Films with (001) faces: mean nearest-neighbour distance, net spin moment per atom and work function

Calculations with PBEsol in VASP were carried out for 9 films with (001) faces. The table lists the resulting mean nearest-neighbour distance, net spin moment per atom and work function.

```
crystal        crystal structure                     film  mean nearest-neighbour distance (Å)  net moment per atom (μB)  work function (eV)
EuTe(001)              rock salt                   12.7 Å                                3.153                      3.49               3.113
MnAu2(001)                I4/mmm                    4.3 Å                                2.761                      1.49               4.854
CoIr2(001)                  C2/c                   10.8 Å                                2.576                      0.31               5.459
MgMnGe(001)               P4/nmm                   19.3 Å                                2.556                      0.64               3.570
Co(001)                      fcc                   15.6 Å                                2.425                      1.65               4.781
CrFe2(001)                  Fmmm                   11.8 Å                                2.387                      1.25               4.825
Al2Fe5B3(001)                  –   7 Å, Al at the surface                                2.023                      0.60               4.029
Mn3Co2O5(001)                  –  11 Å, Co at the surface                                2.016                      1.80               3.968
FeB4(001)                   Pnnm                    7.5 Å                                1.732                      0.08               5.387
```

The largest work function in the table belonged to CoIr2(001), at 5.459 eV, and the smallest to EuTe(001), at 3.113 eV. Crystals with a larger net spin moment per atom generally had a smaller work function. MnAu2(001) and Al2Fe5B3(001) went against this trend. MnAu2(001) had the larger net spin moment per atom of the two (1.49 μB against 0.60 μB), yet its work function was larger: 4.854 eV against 4.029 eV. The tendency also failed for Co(001) compared with MgMnGe(001). The net spin moment per atom was larger for Co(001), at 1.65 μB against 0.64 μB for MgMnGe(001), and yet the work function of Co(001), at 4.781 eV, was larger than the 3.570 eV of MgMnGe(001).